For 17 crystals that contain arsenic, the table gives the band gap and volume per atom as calculated with r2SCAN in VASP.

| crystal | band gap (eV) | volume per atom (Å³) |
|---|---|---|
| Cs3As (P6_3/mmc) | 0.0 | 47.1 |
| RbSr3AsSe2 (P4/mmm) | 0.0 | 37.1 |
| In6SbAs4P (Pm) | 0.0 | 29.1 |
| In5As4P (R3m) | 0.2 | 27.9 |
| Ba3As2S8 (P-3m1) | 1.6 | 27.0 |
| In4AsP3 (P-43m) | 0.8 | 26.4 |
| AlIn4As3P2 (R3m) | 0.6 | 26.2 |
| CaInAs (P6_3/mmc) | 0.0 | 25.6 |
| Al2Ga2SbAs2P (Fmm2) | 1.1 | 23.6 |
| RbCo2As2 (I4/mmm) | 0.0 | 20.2 |
| Ga6As3P2N (P3m1) | 0.0 | 20.0 |
| NaAgAs (P6_3/mmc) | 0.0 | 19.4 |
| MnPtAs (P4_2/mmc) | 0.0 | 18.2 |
| Ga2AsN (R3m) | 0.0 | 16.8 |
| Ag6AsPO6 (R3) | 1.7 | 13.9 |
| Fe3As (Cu3Au type) | 0.0 | 12.7 |
| HfNi4AsP (Cmmm) | 0.0 | 12.5 |

For these crystals, the volume per atom does not follow the band gap in any clear way. The volume per atom ranges from 12.5 Å³ for HfNi4AsP to 47.1 Å³ for Cs3As.